**Results for crystals of space group R-3m: longitudinal speed of sound and elastic constant C12**

The following values are calculated, not measured: longitudinal speed of sound and elastic constant C12 for 13 crystals of space group R-3m, obtained with PBEsol in VASP 6.6.1.

| crystal | longitudinal speed of sound (km/s) | C12 (GPa) |
|---|---|---|
| CsBiTe2 | 2.7 | 13 |
| K3Cu3P2 | 3.8 | 14 |
| TlSbTe2 | 3.0 | 17 |
| SnPbTe2 | 3.4 | 19 |
| CdPbTe2 | 3.1 | 35 |
| Sb4C3 | 4.1 | 52 |
| CdSnS2 | 4.4 | 55 |
| AgAu3O2 | 2.8 | 65 |
| NaInO2 | 5.6 | 75 |
| Y2Sc3N5 | 8.6 | 99 |
| AlSbN2 | 6.5 | 106 |
| YSc2AlN4 | 8.9 | 127 |
| ZrGeO4 | 7.0 | 178 |

At the upper end of the elastic constant C12 values is ZrGeO4 with 178 GPa. At the lower end is CsBiTe2 with 13 GPa. The longitudinal speed of sound and the elastic constant C12 broadly rise together. Crystals with a higher longitudinal speed of sound mostly also have a higher elastic constant C12.

Compare K3Cu3P2 with AgAu3O2. The longitudinal speed of sound is 3.8 km/s for K3Cu3P2 and 2.8 km/s for AgAu3O2, so it is higher for K3Cu3P2, yet the elastic constant C12 of K3Cu3P2, 14 GPa, is lower than the 65 GPa of AgAu3O2. The 4 crystals that contain tellurium have a mean elastic constant C12 of 21 GPa, against 86 GPa for the others.